Calculated effective electron mass, minimum direct gap and mean nearest-neighbour distance across crystals that contain mercury

Covered here: 15 crystals that contain mercury, each with its effective electron mass, minimum direct gap and mean nearest-neighbour distance as calculated by PBEsol in VASP.

| crystal | structure | electron mass (mₑ) | minimum direct gap (eV) | mean nearest-neighbour distance (Å) |
|---|---|---|---|---|
| Hg2IF | I4mm | 0.7 | 2.605 | 2.37 |
| K2Hg3Pb2S8 | C2 | 0.5 | 1.195 | 2.54 |
| Cs2HgS2O6 | R-3m | 0.4 | 1.875 | 1.91 |
| Zr2CdHgS6 | R32 | 0.4 | 1.165 | 2.49 |
| Cd2HgF6 | Immm | 0.3 | 1.845 | 2.34 |
| ScGaHgO4 | R3m | 0.3 | 0.940 | 2.01 |
| Ag6HgCl8 | Fm-3m | 0.3 | 0.755 | 2.70 |
| Li2HgI4 | P-42m | 0.2 | 1.522 | 2.75 |
| CdHgSn2Te4 | Cm | 0.2 | 0.638 | 2.84 |
| Mg3HgSe2S2 | Pmm2 | 0.2 | 1.354 | 2.50 |
| Hg3Pb2Te4Se | Imm2 | 0.1 | 0.612 | 2.81 |
| Mg3Hg2Te5 | I-4m2 | 0.1 | 0.674 | 2.80 |
| ZnCd2HgS4 | Pm | 0.1 | 0.706 | 2.43 |
| MgCd2HgTe4 | Cm | 0.1 | 0.644 | 2.80 |
| Cd3HgSeS3 | P3m1 | 0.1 | 0.300 | 2.55 |

Minimum direct gap and effective electron mass tend to rise together here: where the minimum direct gap is larger, the effective electron mass is usually larger too. Cd2HgF6 and K2Hg3Pb2S8 run against this tendency: Cd2HgF6 has the larger minimum direct gap of the two (1.845 eV against 1.195 eV), yet its effective electron mass is smaller (0.3 mₑ against 0.5 mₑ). Mean minimum direct gap: 0.642 eV for the 4 crystals that contain tellurium, 1.297 eV for the others.